**Table of effective electron mass and shear modulus: crystals of space group P3m1**

I used CP2K with LDA to calculate the effective electron mass and shear modulus of the 10 crystals of space group P3m1 in this table.

| crystal | electron mass (mₑ) | shear modulus (GPa) |
|---|---|---|
| AlBN2 | 0.49 | 159.2 |
| CdPbI4 | 0.45 | 8.6 |
| Si3PbC4 | 0.34 | 150.2 |
| AlInP2 | 0.34 | 39.4 |
| Al3SbAsP | 0.33 | 40.0 |
| Ca2AsCl | 0.31 | 10.8 |
| AlBAsN | 0.27 | 108.6 |
| InAlN2 | 0.16 | 79.5 |
| Al4SbAs3 | 0.15 | 38.2 |
| Ga3AsP2 | 0.08 | 52.7 |

There is no clear tendency linking shear modulus and effective electron mass among these entries.